**Minimum direct gaps for a set of crystals with the cubic perovskite structure that contain fluorine**

The minimum direct gaps in the following table are calculated values. They were obtained with PBE in Elk 10.4.9 for 6 crystals with the cubic perovskite structure that contain fluorine. The crystal structures were relaxed beforehand with PBEsol, a different method from the one used for these calculations. The mean atomic mass in the table is not a result of the calculations. It follows directly from the chemical formula.

| crystal | mean atomic mass (u) | minimum direct gap (eV) |
|---|---|---|
| KMgF3 | 24 | 7.651 |
| CsMgF3 | 43 | 7.069 |
| CsCaF3 | 46 | 7.306 |
| CsCdF3 | 60 | 4.584 |
| CsHgF3 | 78 | 2.763 |
| CsPbF3 | 79 | 2.712 |

The largest minimum direct gap in the table belongs to KMgF3 and the smallest minimum direct gap to CsPbF3. If you compare the mean atomic mass and the minimum direct gap column, you will see that a higher mean atomic mass mostly goes with a smaller minimum direct gap. CsCaF3 and CsMgF3 go against this tendency. The mean atomic mass is 46 u for CsCaF3 and 43 u for CsMgF3, so it is higher for CsCaF3, but the minimum direct gap of CsCaF3 is larger: 7.306 eV compared with 7.069 eV.